### Formation energy, maximum atomic spin moment and volume per atom of crystals that contain manganese

The table below covers 9 crystals that contain manganese and gives the formation energy, maximum atomic spin moment and volume per atom of each. PBE+U calculations in VASP supply every value.

| crystal | formation energy (eV/atom) | max. spin moment of an atom (μB) | volume per atom (Å³) |
|---|---|---|---|
| KMnSnF7 (Cmcm) | −2.96 | 4.7 | 15.23 |
| Rb4SrMn3F12 (R-3m) | −3.16 | 4.7 | 18.92 |
| TaMnAgO4 (P4_322) | −2.25 | 4.6 | 13.76 |
| BaY2Mn2O7 (I4/mmm) | −3.00 | 4.0 | 12.92 |
| Li2Mn3GeO8 (Cmc2_1) | −2.09 | 3.8 | 10.11 |
| Lu2Mn2O7 (Fd-3m) | −2.94 | 3.2 | 10.97 |
| BaMn2Co2O8 (C2/m) | −1.84 | 3.1 | 10.56 |
| Li2Ti2MnO7 (P2_1/m) | −2.78 | 3.0 | 10.91 |
| NaMnTlO4 (Cmcm) | −1.45 | 2.9 | 14.29 |

KMnSnF7 and Lu2Mn2O7 match closely in formation energy (−2.96 eV/atom against −2.94 eV/atom) and still differ clearly in maximum atomic spin moment (4.7 μB against 3.2 μB). Crystals with a higher formation energy mostly have a smaller maximum atomic spin moment. TaMnAgO4 breaks the pattern relative to Lu2Mn2O7. Its formation energy is higher (−2.25 eV/atom against −2.94 eV/atom), while its maximum atomic spin moment is larger (4.6 μB against 3.2 μB). One more exception comes from Li2Mn3GeO8 and Li2Ti2MnO7. Although Li2Mn3GeO8 has the higher formation energy, −2.09 eV/atom compared with −2.78 eV/atom, its maximum atomic spin moment of 3.8 μB is larger than the 3.0 μB of Li2Ti2MnO7.